We report the minimum direct gaps of 8 crystals that contain indium, calculated at the HSE06+D3(BJ) level with VASP. The geometries used here come from earlier relaxations with PBEsol. The mean atomic mass is not a calculated result but follows directly from the formula.

| crystal | mean atomic mass (u) | minimum direct gap (eV) |
|---|---|---|
| InP (wurtzite) | 72.9 | 1.6 |
| LiInTe2 (P3m1) | 94.2 | 0.7 |
| In6SbAs2P3 (P-4m2) | 87.8 | 0.7 |
| AlInCu2Te4 (I-4) | 97.4 | 1.5 |
| AlInCu2Se4 (I-4) | 73.1 | 1.5 |
| In2O3 (R-3c) | 55.5 | 2.7 |
| Al3InAs4 (R3m) | 61.9 | 1.8 |
| Al3InAs4 (P-43m) | 61.9 | 2.2 |

As a general tendency, the mean atomic mass is lower in crystals whose minimum direct gap is larger. An exception appears for AlInCu2Te4 and In6SbAs2P3, where AlInCu2Te4 has the larger minimum direct gap (1.5 eV against 0.7 eV) but a higher mean atomic mass (97.4 u against 87.8 u).